### Calculated maximum zone-centre phonon frequency without LO shift and volume per atom of crystals of two elements

This table contains maximum zone-centre phonon frequency without LO shift and volume per atom of 11 crystals of two elements. The values come from PBEsol calculations run in CP2K.

| crystal | structure | max. phonon at Γ, no LO shift (cm⁻¹) | volume per atom (Å³) |
|---|---|---|---|
| HgTe | wurtzite | 135.18 | 35.64 |
| BaS | rock salt | 149.57 | 32.77 |
| GaAs | zinc blende | 262.10 | 23.24 |
| Ge3As4 | I-43d | 252.42 | 22.58 |
| CoSn | NiAs type | 214.97 | 17.20 |
| ScS | rock salt | 327.37 | 17.08 |
| NbMo3 | Cu3Au type | 249.65 | 16.35 |
| MnAu | CsCl type | 177.81 | 15.92 |
| OsSi | CsCl type | 256.67 | 12.68 |
| CoSi | P2_13 | 442.25 | 10.58 |
| VB2 | P6/mmm | 940.44 | 7.71 |

The volume per atom ranges from 7.71 Å³ for VB2 to 35.64 Å³ for HgTe. Where the volume per atom is larger, the maximum zone-centre phonon frequency without LO shift is usually lower. GaAs and MnAu do not follow this tendency. GaAs has the larger volume per atom (23.24 Å³ against 15.92 Å³), but its maximum zone-centre phonon frequency without LO shift is higher (262.10 cm⁻¹ against 177.81 cm⁻¹).